The table below lists the density of states near the Fermi level and Fermi velocity of 6 crystals of space group P-3m1, calculated at the r2SCAN level with GPAW. Relaxed structures from PBEsol served as the starting point for these calculations. The mean atomic mass is derived from the formula, not from the calculations.

```
crystal,mean atomic mass (u),DOS within 0.2 eV of the Fermi level (states/eV per atom),mean Fermi velocity (×10⁵ m/s)
FeNiTe2,92,0.8,3.2
NiMo2,84,1.1,3.8
TaAl,104,0.6,4.5
HfTaN2,97,0.4,5.0
ZrTaN2,75,0.4,5.2
BaSi2,64,0.3,5.9
```

The data suggest that the Fermi velocity is generally lower for crystals with a higher density of states near the Fermi level. This does not hold for every pair. NiMo2 has the higher density of states near the Fermi level (1.1 states/eV per atom against 0.8 states/eV per atom for FeNiTe2), yet its Fermi velocity is higher: 3.8 ×10⁵ m/s against 3.2 ×10⁵ m/s.